## Computed densities of states near the Fermi level across crystals that contain molybdenum

The table lists densities of states near the Fermi level for 9 crystals that contain molybdenum, calculated with LDA in VASP. The geometries are those relaxed beforehand with PBE+D3(BJ). Unlike the other values, the mean atomic mass follows directly from the formula.

```
crystal           mean atomic mass (u)  DOS within 0.2 eV of the Fermi level (states/eV per atom)
ZrMoPI (Pmm2)                    86.26                                                      0.547
MoSnSe3S (P3m1)                  80.61                                                      0.363
Mo4Te3 (R-3m)                   109.51                                                      0.802
TiMoSe3S (P3m1)                  68.80                                                      0.240
NbMoSeS3 (P3m1)                  60.67                                                      0.452
TiMoTeS3 (P3m1)                  61.27                                                      0.659
TaMoTeSe3 (P3m1)                106.90                                                      0.664
NbMoTeSe3 (P3m1)                 92.23                                                      0.694
WMoP2I2 (P-6m2)                  99.26                                                      0.684
```

The highest density of states near the Fermi level belongs to Mo4Te3 (0.802 states/eV per atom), the lowest to TiMoSe3S (0.240 states/eV per atom). A higher density of states near the Fermi level mostly goes with a higher mean atomic mass. Compare NbMoSeS3 with TiMoSe3S: the density of states near the Fermi level of NbMoSeS3 is higher at 0.452 states/eV per atom (against 0.240 states/eV per atom), but its mean atomic mass of 60.67 u is lower than the 68.80 u of TiMoSe3S. Another case: TiMoTeS3 shows a higher density of states near the Fermi level than MoSnSe3S does (0.659 states/eV per atom and 0.363 states/eV per atom), and still its mean atomic mass, at 61.27 u, is lower than the 80.61 u of MoSnSe3S. The mean atomic mass of TiMoTeS3, 61.27 u, differs clearly from that of TaMoTeSe3, 106.90 u, although their densities of states near the Fermi level are close (0.659 states/eV per atom and 0.664 states/eV per atom). The 4 crystals that contain sulfur have a mean density of states near the Fermi level of 0.428 states/eV per atom, the rest 0.678 states/eV per atom.